Using SIESTA with PBEsol, we computed the band gap and effective hole mass of 8 crystals that contain tellurium. The table summarizes the results. All crystal structures used here come from an earlier relaxation with rev-vdW-DF2.

| crystal | band gap (eV) | hole mass (mₑ) |
|---|---|---|
| ScGeSb3Te7 (P3m1) | 0.38 | 0.104 |
| Sc4GeTe7 (P-3m1) | 0.38 | 0.374 |
| ScGe2SbTe5 (P3m1) | 0.39 | 0.119 |
| YGeSb3Te7 (P3m1) | 0.39 | 0.122 |
| Ge4TeSe2S (Pm) | 0.53 | 0.307 |
| LaGe2SbTe5 (P3m1) | 0.58 | 0.235 |
| Sc2Ge2Te5 (P-3m1) | 0.60 | 0.558 |
| MnGeBi2Te5 (P3m1) | 0.60 | 0.099 |

No clear link between effective hole mass and band gap appears in these data. Mean band gap: 0.43 eV for the 4 crystals that contain antimony, 0.53 eV for the others.